Computed maximum gap near the Fermi level and maximum atomic spin moment for point defects in crystals that contain bismuth

For 19 point defects in crystals that contain bismuth, we calculated the maximum gap near the Fermi level and maximum atomic spin moment with HSE06, using VASP 6.6.1, and the results are collected in the table below. All structures had previously been relaxed with PBE, a different method from the one used for the properties.

| crystal | crystal structure | defect | max. gap near the Fermi level (eV) | max. spin moment of an atom (μB) |
|---|---|---|---|---|
| LuBi2ClO4 | P4/mmm | Bi interstitial, cell of 33 atoms | 0.37 | 0.489 |
| Bi2Te3 | – | Sb-doped, sheet, cell of 35 atoms | 0.90 | 0.209 |
| AgBiP2S6 | – | Pb-doped, sheet, cell of 30 atoms | 1.39 | 0.057 |
| LaFe2BiO6 | R3 | Cd-doped, cell of 30 atoms | 2.37 | 4.159 |
| BiSbTe3 | – | 12.5% Si, sheet | 0.46 | 0.155 |
| BiSeI | Pnma | Pb-doped, cell of 24 atoms | 1.76 | 0.155 |
| CrBiO3 | R32 | O vacancy (6-fold site), cell of 29 atoms | 1.59 | 3.651 |
| KBiTe2 | R-3m | As-doped, −0.8% biaxial strain in the (0001) plane, cell of 28 atoms | 1.20 | 0.188 |
| NaBiTeSe | P3m1 | Pb-doped, cell of 32 atoms | 1.12 | 0.114 |
| NaBiTe2 | R-3m | Sn-doped, cell of 28 atoms | 0.73 | 0.175 |
| LaBiI6 | – | Bi vacancy, sheet, cell of 31 atoms | 1.79 | 0.334 |
| K2BiSbO6 | R3 | Ge-doped, cell of 40 atoms | 1.65 | 0.167 |
| KBiS2 | R-3m | Cl-doped, cell of 28 atoms | 1.66 | 0.070 |
| Cs2BiSbO4 | C2 | 25% N | 1.39 | 0.351 |
| BiFeO3 | R3c | La-doped, cell of 30 atoms | 2.54 | 4.166 |
| Mn2BiSbO6 | R3 | Pt-doped, cell of 30 atoms | 0.33 | 4.380 |
| TiMoBi2O8 | C2 | Ti-on-Bi antisite (site 2 of 2), cell of 24 atoms | 1.56 | 0.733 |
| NbSi2BiO8 | I-4m2 | V-doped, cell of 36 atoms | 0.68 | 0.518 |
| BiSbTe2Se | – | Sb vacancy, sheet, cell of 34 atoms | 1.12 | 0.182 |

The maximum gap near the Fermi level ranges from 0.33 eV for Pt-doped Mn2BiSbO6 up to 2.54 eV for La-doped BiFeO3. Across these crystals, knowing the maximum atomic spin moment says little about the maximum gap near the Fermi level.